**Data on density, formation energy and net spin moment per atom for crystals that contain cobalt**

This table gives the density, formation energy and net spin moment per atom of 12 crystals that contain cobalt. Every value was computed with PBEsol using Quantum ESPRESSO.

| crystal | structure | density (g/cm³) | formation energy (eV/atom) | net moment per atom (μB) |
|---|---|---|---|---|
| CoPt | CsCl type | 16.142 | 0.12 | 1.2 |
| Co11Pd3 | P3m1 | 9.977 | 0.08 | 1.4 |
| Co5NiCu2 | P2/m | 9.400 | 0.07 | 1.1 |
| Fe3Co4Ni | P-6m2 | 8.989 | 0.06 | 1.8 |
| MnCoSb | I-4m2 | 8.196 | -0.02 | 0.0 |
| Co2NiPt | Pmmm | 13.145 | -0.03 | 1.2 |
| TiVCo6N2 | Fm-3m | 7.782 | -0.13 | 0.7 |
| YCo3Ni2 | Cmmm | 8.079 | -0.14 | 0.8 |
| AlCo | R-3m | 5.962 | -0.22 | 0.3 |
| AlCoNi | I4mm | 7.188 | -0.28 | 0.3 |
| TiCo2Sn | Heusler | 8.723 | -0.39 | 0.5 |
| Sr2MnCoO6 | P4/mmm | 5.915 | -2.08 | 0.5 |

Formation energy and density tend to rise together here: where the formation energy is higher, the density is usually higher too. Consider TiVCo6N2 and TiCo2Sn. Although the formation energy of TiVCo6N2 is higher (-0.13 eV/atom against -0.39 eV/atom), its density is lower: 7.782 g/cm³ against 8.723 g/cm³.

Also against the trend: Co5NiCu2 has a higher formation energy than Co2NiPt (0.07 eV/atom vs. -0.03 eV/atom) but a lower density (9.400 g/cm³ vs. 13.145 g/cm³). Among all entries, CoPt shows the highest density (16.142 g/cm³) and Sr2MnCoO6 the lowest (5.915 g/cm³).